# Change in volume per atom, substitution energy and distance to the site's neighbours of point defects in crystals that contain indium

This table holds calculated values of the change in volume per atom, substitution energy and distance to the site's neighbours for 8 point defects in crystals that contain indium. All calculations used PET-MAD-S 1.6 and were run in UPET.

| crystal | crystal structure | defect | change in volume (%) | substitution energy (eV) | mean distance to neighbours (Å) |
|---|---|---|---|---|---|
| Ga2InSb3 | P3m1 | As-doped, cell of 24 atoms | -1.8 | -0.10 | 2.59 |
| Sc3InN4 | Pmmm | Ga-doped, cell of 32 atoms | -1.6 | -0.28 | 2.21 |
| AlInSbN | R3m | Se-doped, cell of 28 atoms | -1.1 | -1.71 | 2.57 |
| In3Sb2P | P3m1 | Mg-doped, cell of 24 atoms | -0.8 | -0.07 | 2.68 |
| GaInAs2 | P3m1 | Ge-doped, −1.5% biaxial strain in the (0001) plane, cell of 36 atoms | 0.1 | 0.95 | 2.50 |
| MgIn3 | Cu3Au type | Cd-doped, cell of 32 atoms | 0.4 | 0.36 | 3.25 |
| Li2Ga2InAs | P3m1 | Ge-doped, cell of 36 atoms | 0.5 | 0.35 | 2.73 |
| AlIn3As2P2 | Cmm2 | Sn-doped, cell of 32 atoms | 1.6 | 1.93 | 2.69 |

As a rule, the change in volume per atom tends to be larger where the distance to the site's neighbours is larger. An example that does not fit is As-doped Ga2InSb3, whose distance to the site's neighbours (2.59 Å) is larger than that of Ge-doped GaInAs2 (2.50 Å), although its change in volume per atom (-1.8 %) is smaller than that of Ge-doped GaInAs2 (0.1 %). The tendency also fails for Cd-doped MgIn3 and Sn-doped AlIn3As2P2. Although the distance to the site's neighbours of Cd-doped MgIn3 (3.25 Å) is larger than that of Sn-doped AlIn3As2P2 (2.69 Å), the change in volume per atom of Cd-doped MgIn3 (0.4 %) is smaller than that of Sn-doped AlIn3As2P2 (1.6 %). Compare Mg-doped In3Sb2P (distance to the site's neighbours 2.68 Å, change in volume per atom -0.8 %) with Sn-doped AlIn3As2P2 (distance to the site's neighbours 2.69 Å, change in volume per atom 1.6 %): close in the first, clearly apart in the second. All defects here are neutral. Their energies refer to atoms exchanged with the pure elements.